Below you find the volume per atom and density for 18 crystals that contain sulfur. The numbers are calculated values. We used PET-OMat-S in UPET. The mean atomic mass is not a calculated result. It follows from the formula.

| crystal | volume per atom (Å³) | density (g/cm³) | mean atomic mass (u) |
|---|---|---|---|
| Mg4SO3 (Pm-3m) | 12.00 | 3.07 | 22.2 |
| Mn3RuS8 (R-3) | 13.97 | 5.17 | 43.5 |
| LiVSeS (Cm) | 16.29 | 4.31 | 42.2 |
| Mg3ZnS4 (C2/m) | 17.57 | 3.15 | 33.3 |
| CdCu2SiS4 (Aem2) | 20.01 | 4.11 | 49.5 |
| Al2CuAsS2 (I-4m2) | 20.22 | 3.51 | 42.8 |
| Y3AlNiS7 (P6_3) | 20.35 | 3.92 | 48.1 |
| PbAs2S4 (Pnma) | 23.84 | 4.83 | 69.3 |
| Zn3TeSeS (P3m1) | 24.38 | 4.93 | 72.5 |
| Zn3Hg2Se3S2 (R3m) | 24.91 | 5.99 | 89.8 |
| Sn4Se3S5 (Cm) | 25.59 | 4.71 | 72.7 |
| Mg3CdSe2S2 (Cmm2) | 25.68 | 3.29 | 50.9 |
| ZnCd3Se2S2 (Cmm2) | 26.33 | 4.92 | 78.1 |
| Cd2HgS3 (P3m1) | 26.42 | 5.46 | 86.9 |
| In3TlS4 (I-42m) | 26.57 | 5.29 | 84.6 |
| CdHgSeS (Pmm2) | 28.42 | 6.19 | 106.0 |
| KPtS6I (P-31m) | 28.83 | 3.54 | 61.5 |
| Cd6Se5S (P3m1) | 29.26 | 5.21 | 91.8 |

Compare the mean atomic mass with the volume per atom. On the whole, a higher mean atomic mass comes with a larger volume per atom. The tendency does not always hold. For Zn3Hg2Se3S2 the mean atomic mass is 89.8 u, for KPtS6I it is 61.5 u. The volume per atom of Zn3Hg2Se3S2 is 24.91 Å³, which is smaller than the 28.83 Å³ of KPtS6I. Of all crystals here, Cd6Se5S has the largest volume per atom: 29.26 Å³. Mg4SO3 has the smallest volume per atom: 12.00 Å³. The 3 crystals that contain magnesium have a mean volume per atom of 18.42 Å³. For the others the mean is 23.69 Å³.

Keep in mind that these calculations do not show whether every crystal here can be made. Some of them exist only on paper.